Films with (11-20) faces: ionisation energy and electron affinity

Listed below are 15 films with (11-20) faces with their ionisation energy and electron affinity. These are calculated values, obtained with PBE in SIESTA. The structures were not relaxed in these calculations but had been relaxed with LDA before.

| crystal | crystal structure | film | ionisation energy (eV) | electron affinity (eV) |
|---|---|---|---|---|
| Si3Ge(11-20) | P3m1 | 7.7 Å, H-capped | 4.81 | 3.1 |
| Li3Sb(11-20) | P6_3/mmc | 6.8 Å | 3.94 | 3.1 |
| NaNbSeS(11-20) | P-6m2 | 6.8 Å | 3.15 | 3.0 |
| LuAuGe(11-20) | P6_3mc | 8.7 Å | 3.74 | 3.7 |
| ZnHgTeSe(11-20) | R3m | 6.4 Å | 5.08 | 3.5 |
| ScAlN2(11-20) | P-6m2 | 7.0 Å | 3.15 | 1.9 |
| YCoO3(11-20) | R-3c | 10.6 Å | 4.89 | 4.8 |
| Al3BAs4(11-20) | R3m | 9.6 Å | 4.83 | 4.3 |
| Ga2GeTe(11-20) | R3m | 8.3 Å | 4.56 | 3.9 |
| Si2GeSnC2(11-20) | P3m1 | 5.2 Å | 4.36 | 4.3 |
| Ge2SnTe2Se(11-20) | P3m1 | 8.3 Å | 4.51 | 3.9 |
| InGaZnO4(11-20) | R3m | 6.6 Å | 6.21 | 4.4 |
| GaAgO2(11-20) | P3m1 | 4.6 Å | 5.96 | 4.8 |
| Y3C2Br(11-20) | P-3m1 | 3.6 Å | 1.21 | 1.1 |
| GeSn(11-20) | R-3m | 8.5 Å, H-capped | 4.38 | 3.7 |

There is a general tendency for the electron affinity to be larger where the ionisation energy is higher. This does not hold for ZnHgTeSe(11-20) and Si2GeSnC2(11-20). The ionisation energy of ZnHgTeSe(11-20) is higher, at 5.08 eV against 4.36 eV, but its electron affinity is smaller, at 3.5 eV against 4.3 eV. Comparing Si3Ge(11-20) with LuAuGe(11-20) gives a further counterexample: the ionisation energy is 4.81 eV for Si3Ge(11-20) and 3.74 eV for LuAuGe(11-20), whereas the electron affinity is 3.1 eV for Si3Ge(11-20) and 3.7 eV for LuAuGe(11-20), so the electron affinity of Si3Ge(11-20) is smaller despite its higher ionisation energy. Si3Ge(11-20) and YCoO3(11-20) have nearly the same ionisation energy (4.81 eV and 4.89 eV) but clearly different values of electron affinity (3.1 eV and 4.8 eV).